Calculations with PBE in Elk 10.4.9 give the densities of states near the Fermi level of 11 crystals of space group Pmmm, collected in the table below. Structural relaxation was done beforehand, with PBEsol. Mean atomic mass comes straight from the formula rather than from the calculations.

| crystal | mean atomic mass (u) | DOS within 0.2 eV of the Fermi level (states/eV per atom) |
|---|---|---|
| NiCu3 | 62.3 | 0.508 |
| Al4CoNi2Cu | 43.5 | 0.475 |
| LiSbS2 | 48.2 | 0.374 |
| TiAl4CoNi2 | 41.5 | 0.669 |
| Cu3Pt | 96.4 | 0.349 |
| Al4CoNi2Rh | 48.4 | 0.512 |
| TaNbV2Si4 | 61.0 | 0.586 |
| ZrHfSiGe | 92.6 | 0.421 |
| TaNbW2 | 160.4 | 0.679 |
| TaGaNi3Cu3 | 77.2 | 0.938 |
| Ti3NbGe4 | 65.9 | 0.576 |

TaGaNi3Cu3 tops the list for density of states near the Fermi level with 0.938 states/eV per atom, while Cu3Pt comes last with 0.349 states/eV per atom. No clear pattern links density of states near the Fermi level and mean atomic mass among these crystals. On average, the density of states near the Fermi level comes to 0.734 states/eV per atom for the 3 crystals that contain tantalum, and to 0.485 states/eV per atom for the rest.